**Calculated values of ionisation energy and mean nearest-neighbour distance for films that contain palladium**

For 11 films that contain palladium, the ionisation energy and mean nearest-neighbour distance were calculated with PBE using VASP. The results are given in the table below.

```
crystal         crystal structure                   film  ionisation energy (eV)  mean nearest-neighbour distance (Å)
CePdBi(110)          half-Heusler                  4.9 Å                    3.19                               2.7470
PdTe2(001)                   Pa-3                  6.6 Å                    4.87                               2.7176
PdSbTe(001)                 P2_13                  6.6 Å                    4.65                               2.6720
Na2PdAs2(100)                Cmcm                  6.0 Å                    2.50                               2.6601
PdTeSe(11-20)                P3m1                  3.9 Å                    4.47                               2.5365
Pd2TeSe3(100)                P2_1                 18.2 Å                    4.73                               2.4600
TiPdSi2(010)               Pmc2_1                  4.8 Å                    4.68                               2.4442
PdAs2(001)                   Pa-3                  6.1 Å                    4.84                               2.4278
Cs2PdI2F4(100)               C2/m                 17.7 Å                    5.69                               2.3884
PdPtS2(100)                     –  9 Å, S at the surface                    5.39                               2.2967
PdP2(100)                    C2/c                  5.9 Å                    4.97                               2.2377
```

In most cases, a larger mean nearest-neighbour distance was accompanied by a lower ionisation energy. The trend was broken by PdTe2(001) and PdTeSe(11-20): although the mean nearest-neighbour distance was larger for PdTe2(001) (2.7176 Å) than for PdTeSe(11-20) (2.5365 Å), the ionisation energy of PdTe2(001) was higher, at 4.87 eV against 4.47 eV. Cs2PdI2F4(100) and PdP2(100) also ran counter to the tendency, in that Cs2PdI2F4(100) had a larger mean nearest-neighbour distance than PdP2(100) (2.3884 Å and 2.2377 Å, respectively) but an ionisation energy that was higher (5.69 eV compared with 4.97 eV). The mean nearest-neighbour distance was largest for CePdBi(110) (2.7470 Å) and smallest for PdP2(100) (2.2377 Å).